Below are 14 point defects in crystals that contain silicon. Their defect formation energy and outward shift of the neighbours were computed at the PET-MAD-S 1.6 level with UPET.

```
crystal	crystal structure	defect	defect formation energy (eV)	mean outward shift of neighbours (Å)
LuRu2Si2	I4/mmm	Lu-on-Ru antisite, cell of 25 atoms	2.55	0.27
WSiC2	P3m1	Si-on-W antisite (site 2 of 3), cell of 48 atoms	-0.66	-0.17
Si7GeSn2	Imm2	Ge-on-Si antisite (site 4 of 7), cell of 30 atoms	-0.04	0.04
W3MoSi8	Cmmm	W vacancy (site 2 of 2), cell of 35 atoms	3.57	-0.02
Si7Ge	Cm	Ge-on-Si antisite (site 7 of 7), cell of 32 atoms	-0.13	0.03
Si13Ge	Cm	Ge-on-Si antisite (site 3 of 13), cell of 42 atoms	0.00	0.04
Si2GeC	R3m	Ge-on-Si antisite (4-fold site), cell of 28 atoms	0.56	0.04
Si2Ge	P3m1	Si-on-Ge antisite (site 2 of 4), cell of 48 atoms	-0.02	-0.04
SiGe5	Imm2	Si-on-Ge antisite (next to 2 Ge and 2 Si), −0.75% biaxial strain in the (001) plane, cell of 54 atoms	-0.03	-0.04
TaSiC2	P3m1	Si-on-C antisite (site 5 of 6), cell of 36 atoms	3.29	0.31
SiGe7	P3m1	Ge vacancy (site 1 of 7), cell of 31 atoms	2.79	-0.31
BaSrSi4	P2/m	Si vacancy (site 1 of 2), cell of 23 atoms	0.60	-0.12
PdPtSi2	Pmn2_1	Si-on-Pt antisite, +1.6% biaxial strain in the (001) plane, cell of 32 atoms	3.01	0.01
TaW3Si8	Pmmm	W vacancy (site 1 of 2), cell of 23 atoms	4.11	-0.03
```

The largest outward shift of the neighbours in the table belongs to the Si-on-C antisite in TaSiC2, at 0.31 Å. The smallest belongs to the Ge vacancy in SiGe7, at −0.31 Å. Plotting the outward shift of the neighbours against the defect formation energy would give a scattered picture. In this table the two show no clear connection. The defects have no net charge. Atoms removed or added are exchanged with the pure elements.